### Computed surface energy, band gap and electron affinity for a set of films with (11-20) faces

Values of surface energy, band gap and electron affinity are given for 6 films with (11-20) faces. They were obtained from PBE calculations run in VASP.

```
crystal            crystal structure    film  surface energy (J/m²)  band gap (eV)  electron affinity (eV)
LiBC(11-20)                 P6_3/mmc   6.9 Å                  2.757            1.1                    3.40
Ga2In3As4P(11-20)                R3m   4.2 Å                  0.376            1.6                    3.65
MgCdS2(11-20)                   P3m1   6.2 Å                  0.445            2.6                    3.64
BN(11-20)                   wurtzite  11.5 Å                  2.181            4.0                    2.71
KNaCl2(11-20)                   R-3m  10.6 Å                  0.251            4.3                    1.65
KYF4(11-20)                     R-3m   6.0 Å                  0.317            6.2                    1.97
```

Crystals with a higher surface energy tend to have a smaller band gap. An exception is BN(11-20): its surface energy is higher than that of Ga2In3As4P(11-20) (2.181 J/m² against 0.376 J/m²), yet its band gap is larger (4.0 eV against 1.6 eV).